### Crystals of space group C2/m: band gaps

HSE06 calculations in VASP gave the band gaps listed here for 12 crystals of space group C2/m. Structures come from an earlier relaxation with r2SCAN. Unlike the other columns, the mean atomic mass is taken from the formula.

| crystal | mean atomic mass (u) | band gap (eV) |
|---|---|---|
| Cu3BiTe4 | 113.75 | 0.0 |
| MoAs2 | 81.93 | 0.0 |
| BaBiO3 | 78.86 | 0.6 |
| Pb2SO5 | 65.81 | 4.3 |
| HfMoN2O2 | 55.74 | 1.7 |
| ZrRuN2 | 55.08 | 1.5 |
| La4SiO8 | 54.75 | 4.3 |
| La2AlCu3O6 | 49.29 | 3.3 |
| Co2As2O7 | 34.52 | 3.2 |
| LaSc6AlN8 | 34.23 | 0.4 |
| ScGaO3 | 32.54 | 5.8 |
| Sc2O3 | 27.58 | 5.5 |

ZrRuN2 (55.08 u) and La4SiO8 (54.75 u) hardly differ in mean atomic mass, but their band gap is 1.5 eV and 4.3 eV. A higher mean atomic mass tends to go with a smaller band gap. One exception is Pb2SO5 compared with LaSc6AlN8: a higher mean atomic mass (65.81 u against 34.23 u), but a larger band gap (4.3 eV against 0.4 eV). The 8 crystals that contain oxygen have a mean band gap of 3.6 eV, the others one of 0.5 eV.